## Calculated ionisation energy and minimum direct gap of films that contain calcium

Below are 8 films that contain calcium with their ionisation energy and minimum direct gap. All values were calculated with HSE06 using VASP. The geometries come from a prior relaxation with PBEsol.

| crystal | crystal structure | film | ionisation energy (eV) | minimum direct gap (eV) |
|---|---|---|---|---|
| CaF2(111) | fluorite | 15.6 Å | 9.7 | 8.80 |
| CaBr2(001) | Pnnm | 8.6 Å | 7.7 | 5.69 |
| KCaCO3F(11-20) | P-6m2 | 12.7 Å | 7.1 | 5.63 |
| Ca6Pb4S5F10(11-20) | – | 10 Å, Pb at the surface | 5.5 | 3.28 |
| CaTe(110) | rock salt | 8.9 Å | 4.9 | 2.63 |
| Ca4Sb2Se(11-20) | P-6m2 | 12.4 Å | 3.9 | 1.43 |
| CaLiGaAs2(11-20) | P3m1 | 8.3 Å | 4.5 | 1.30 |
| CaMgSi(001) | Pnma | 4.1 Å | 2.8 | 0.76 |

The tendency is clear but not strict: a larger minimum direct gap usually means a higher ionisation energy. An exception: Ca4Sb2Se(11-20), with minimum direct gap 1.43 eV, has an ionisation energy of 3.9 eV, while CaLiGaAs2(11-20), with minimum direct gap 1.30 eV, has 4.5 eV. So Ca4Sb2Se(11-20) has the larger minimum direct gap, but its ionisation energy is lower. The mean ionisation energy is 7.4 eV among the 3 crystals that contain fluorine and 4.8 eV among the rest. Of all entries, CaF2(111) has the highest ionisation energy, at 9.7 eV, and CaMgSi(001) the lowest, at 2.8 eV.